We report the maximum shift of a host atom, density of states near the Fermi level, outward shift of the neighbours and defect formation energy of 7 nitrogen vacancies, calculated at the PBE level with VASP 6.6.1.

| crystal | crystal structure | defect | max. shift of a host atom (Å) | DOS within 0.4 eV of the Fermi level (states/eV per atom) | mean outward shift of neighbours (Å) | defect formation energy (eV) |
|---|---|---|---|---|---|---|
| Ti4C3N | R-3m | N vacancy, cell of 31 atoms | 0.06 | 0.2 | 0.060 | 2.652 |
| ScTiN2 | Pmmn | N vacancy (next to 2 Sc and 4 Ti), cell of 31 atoms | 0.14 | 0.3 | 0.101 | 3.125 |
| Hf3NbN4 | Pm-3m | N vacancy (next to 4 Hf and 2 Nb), cell of 31 atoms | 0.09 | 0.4 | -0.032 | 2.179 |
| TaMo2N3 | Pmm2 | N vacancy (site 3 of 4), cell of 23 atoms | 0.09 | 0.4 | -0.017 | 1.341 |
| ZrTiN2 | R-3m | N vacancy, cell of 27 atoms | 0.12 | 0.4 | 0.087 | 2.708 |
| HfTiN2 | Cmmm | N vacancy (site 1 of 4), cell of 23 atoms | 0.15 | 0.4 | 0.069 | 3.018 |
| HfTi4N5 | C2/m | N vacancy (next to 6 Ti), cell of 29 atoms | 0.12 | 0.4 | 0.107 | 2.704 |

A larger maximum shift of a host atom is, for the most part, accompanied by a higher defect formation energy. The N vacancy in TaMo2N3 and the N vacancy in Ti4C3N run counter to this tendency. The maximum shift of a host atom of the N vacancy in TaMo2N3 (0.09 Å) exceeds that of the N vacancy in Ti4C3N (0.06 Å), whereas the defect formation energy of the N vacancy in TaMo2N3 (1.341 eV) is lower than that of the N vacancy in Ti4C3N (2.652 eV). The largest maximum shift of a host atom in the table belongs to the N vacancy in HfTiN2 (0.15 Å), and the smallest to the N vacancy in Ti4C3N (0.06 Å).

Energies are quoted for neutral defects, with the pure elements serving as the reference for exchanged atoms.